The table below lists the gap between filled and empty levels and maximum atomic spin moment of 8 point defects in crystals that contain titanium. All values were calculated with r2SCAN in GPAW 26.7.0.

```
crystal    crystal structure                               defect  gap between filled and empty levels (eV)  max. spin moment of an atom (μB)
PbTiO3                  P4mm                             16.7% In                                     0.725                               0.3
Zr3TiO8                I-42m           Cl-doped, cell of 24 atoms                                     0.464                               0.8
ZrHf2TiO8                I-4           Nb-doped, cell of 24 atoms                                     0.367                               0.7
ZrTiPb2O6               Pmm2                              8.33% F                                     0.048                               0.7
TiSiC2                  P3m1           Sb-doped, cell of 32 atoms                                     0.000                               0.1
TiSiO4                 F-43m           Nb-doped, cell of 24 atoms                                     0.000                               0.6
TiCoSb          half-Heusler         Ti vacancy, cell of 23 atoms                                     0.000                               0.9
BaTiO3                  Amm2  Ti-on-Ba antisite, cell of 30 atoms                                     0.000                               1.1
```

In the present set, the gap between filled and empty levels offers no clear indication of the maximum atomic spin moment.